The density of states near the Fermi level and distance to the site's neighbours of point defects in crystals that contain silicon, as calculated

Here are 8 point defects in crystals that contain silicon with their density of states near the Fermi level and distance to the site's neighbours, calculated with r2SCAN using the unnamed code.

```
crystal     crystal structure                      defect  DOS within 0.4 eV of the Fermi level (states/eV per atom)  mean distance to neighbours (Å)
WSi2                   I4/mmm  Sc-doped, cell of 27 atoms                                                        0.2                            2.667
BaSi2               CdI2 type                    5.56% Ta                                                        0.4                            2.685
Zr5Si3               P6_3/mcm  Ge-doped, cell of 48 atoms                                                        0.5                            2.950
Si6SnC                  P-42m  Sb-doped, cell of 32 atoms                                                        0.2                            2.399
Si3Sn                  P2_1/m  Bi-doped, cell of 32 atoms                                                        0.2                            2.729
Zr2HfTiSi4                 Pm                      25% Nb                                                        0.3                            2.679
PtSi                     Pnma  Fe-doped, cell of 32 atoms                                                        0.2                            2.574
Si6GeC5                    Cm                    5.56% Ga                                                        0.1                            1.967
```

Looking at distance to the site's neighbours, Ge-doped Zr5Si3 comes out highest at 2.950 Å and Si6GeC5 with 5.56% Ga lowest at 1.967 Å. Crystals with a higher density of states near the Fermi level mostly have a larger distance to the site's neighbours as well, though not in every case. Compare Zr2HfTiSi4 with 25% Nb with Bi-doped Si3Sn. The density of states near the Fermi level of Zr2HfTiSi4 with 25% Nb is higher (0.3 states/eV per atom against 0.2 states/eV per atom), and still its distance to the site's neighbours of 2.679 Å is smaller than that of Bi-doped Si3Sn, which is 2.729 Å.